Calculated net spin moment per atom and mean nearest-neighbour distance of crystals that contain chlorine

The table below lists the net spin moment per atom and mean nearest-neighbour distance of 10 crystals that contain chlorine, calculated with rVV10 in the unnamed plane-wave code. The mean atomic mass listed in the table is not a result of the calculations but follows directly from the chemical formula.

<table>
<tr><th>crystal</th><th>mean atomic mass (u)</th><th>net moment per atom (μB)</th><th>mean nearest-neighbour distance (Å)</th></tr>
<tr><td>TiPbCl6 (Pmma)</td><td>58.47</td><td>0.022</td><td>2.618</td></tr>
<tr><td>FeBrCl (P3m1)</td><td>57.07</td><td>1.333</td><td>2.543</td></tr>
<tr><td>MoCl3 (C2/m)</td><td>50.58</td><td>0.000</td><td>2.433</td></tr>
<tr><td>FeCl2 (CdI2 type)</td><td>42.25</td><td>1.333</td><td>2.482</td></tr>
<tr><td>TiCl2 (CdI2 type)</td><td>39.59</td><td>0.107</td><td>2.496</td></tr>
<tr><td>CrCl3 (P3_212)</td><td>39.59</td><td>0.750</td><td>2.366</td></tr>
<tr><td>TiFeCl6 (R3)</td><td>39.55</td><td>0.500</td><td>2.391</td></tr>
<tr><td>FeClO (P2/c)</td><td>35.76</td><td>0.000</td><td>2.064</td></tr>
<tr><td>CrClO (Pmmn)</td><td>34.48</td><td>1.000</td><td>2.110</td></tr>
<tr><td>TiCrCl2O2 (Pmm2)</td><td>33.79</td><td>0.667</td><td>2.128</td></tr>
</table>

For the crystals listed, the net spin moment per atom gives no reliable indication of the mean nearest-neighbour distance.